Computed maximum atomic spin moment, change in volume per atom and distance to the site's neighbours of point defects in crystals that contain iron

Here we have 8 point defects in crystals that contain iron. Their maximum atomic spin moment, change in volume per atom and distance to the site's neighbours were computed with PBEsol, using VASP 6.6.1.

```
crystal	crystal structure	defect	max. spin moment of an atom (μB)	change in volume (%)	mean distance to neighbours (Å)
Fe3NiB4	Pm	25% C	0.677	-1.43	1.694
CdFe2O4	I4_1/amd	Al-doped, cell of 28 atoms	3.734	-1.06	1.930
Li2AlFeO4	Pmn2_1	N-doped, cell of 32 atoms	3.888	-0.25	1.920
MnFeNi6	P4/mmm	8.33% Li, −2% biaxial strain in the (001) plane	3.272	0.10	2.482
Fe3Co3Si2	R3m	12.5% As	2.703	0.82	2.425
FeCo	CsCl type	Sn-doped, cell of 32 atoms	2.719	2.10	2.528
GeFe2O4	spinel	In-doped, cell of 28 atoms	3.632	3.10	2.043
Sr3Fe2CuO6	Pmmm	16.7% As	2.699	15.40	2.255
```

For the maximum atomic spin moment, the extremes are N-doped Li2AlFeO4 (3.888 μB) and Fe3NiB4 with 25% C (0.677 μB). In this table, the maximum atomic spin moment and the change in volume per atom show no clear relation to each other. Averaged over the 4 crystals that contain oxygen, the maximum atomic spin moment is 3.488 μB, compared with 2.343 μB for the rest.